Crystals that contain tellurium: mean nearest-neighbour distance, formation energy, density and band gap

I ran r2SCAN calculations in VASP 6.6.1 on 12 crystals that contain tellurium, and the table below collects their mean nearest-neighbour distance, formation energy, density and band gap.

| crystal | mean nearest-neighbour distance (Å) | formation energy (eV/atom) | density (g/cm³) | band gap (eV) |
|---|---|---|---|---|
| PdPtTe2 (P-3m1) | 2.8003 | -0.298 | 10.57 | 0.0 |
| BeSn2Pb2Te5 (P4mm) | 2.9735 | -0.014 | 7.11 | 0.0 |
| CdHgTeSe (R3m) | 2.7212 | -0.432 | 6.69 | 0.0 |
| Zn2TeSe (P4/mmm) | 2.7661 | -0.333 | 6.59 | 0.0 |
| WTeO6 (Cmmm) | 1.8923 | -1.623 | 5.79 | 1.7 |
| Ge4Te2SeS (C2/m) | 2.8129 | -0.046 | 5.77 | 0.3 |
| AlGaCu2Te4 (I-4) | 2.5929 | -0.390 | 5.57 | 1.0 |
| Cd2TeS (Pmn2_1) | 2.6201 | -0.654 | 5.33 | 0.8 |
| MgZnCd3Te5 (R3m) | 2.7684 | -0.649 | 5.27 | 1.4 |
| Cd4TeSeS2 (P1) | 2.5974 | -0.703 | 5.24 | 1.0 |
| NaAsTe2 (P4/mbm) | 2.9280 | -0.174 | 5.07 | 0.0 |
| KTe2Se6 (R-3m) | 2.7049 | -0.048 | 4.08 | 0.0 |

Crystals with a higher formation energy mostly have a larger mean nearest-neighbour distance as well, though not in every case. KTe2Se6 and MgZnCd3Te5 do not fit the tendency. With -0.048 eV/atom against -0.649 eV/atom, KTe2Se6 has the higher formation energy, while its mean nearest-neighbour distance of 2.7049 Å is smaller than the 2.7684 Å of MgZnCd3Te5. I find another exception in AlGaCu2Te4 and Cd2TeS: AlGaCu2Te4 has the higher formation energy of the two (-0.390 eV/atom versus -0.654 eV/atom) and still shows a smaller mean nearest-neighbour distance (2.5929 Å versus 2.6201 Å).